Films that contain nickel: calculated density of states near the Fermi level and work function

The table below lists the density of states near the Fermi level and work function of 8 films that contain nickel, all of which were calculated with LDA in Quantum ESPRESSO 7.5. We took the crystal structures as relaxed earlier with PBE.

| crystal | crystal structure | film | DOS within 0.2 eV of the Fermi level (states/eV per atom) | work function (eV) |
|---|---|---|---|---|
| AlNi4Si3(001) | – | 11 Å, Al at the surface | 0.4 | 4.19 |
| NiCuRu2(101) | – | 8 Å, Cu at the surface | 1.3 | 5.37 |
| CoNi3Si4(100) | – | 8 Å, Si at the surface | 0.5 | 5.21 |
| Li2Ni3H5(001) | – | 9 Å, Li at the surface | 0.3 | 3.16 |
| Ni2Pd(11-20) | – | 8 Å, Pd at the surface | 2.0 | 5.24 |
| NiAgRu2(101) | – | 8 Å, Ag at the surface | 1.4 | 4.96 |
| Ni4Si3Ge(001) | – | 11 Å, Ge at the surface | 0.4 | 4.73 |
| Ni3Te2(100) | P2_1/m | 12.2 Å | 1.0 | 4.63 |

The highest density of states near the Fermi level in the table belongs to Ni2Pd(11-20) (2.0 states/eV per atom), and the lowest to Li2Ni3H5(001) (0.3 states/eV per atom). On the whole, crystals with a higher density of states near the Fermi level also tend to have a larger work function, although the trend is not without exceptions. The comparison between Ni2Pd(11-20) and NiCuRu2(101) runs the other way. Although the density of states near the Fermi level of Ni2Pd(11-20) is higher, at 2.0 states/eV per atom against 1.3 states/eV per atom, its work function is smaller, at 5.24 eV against 5.37 eV.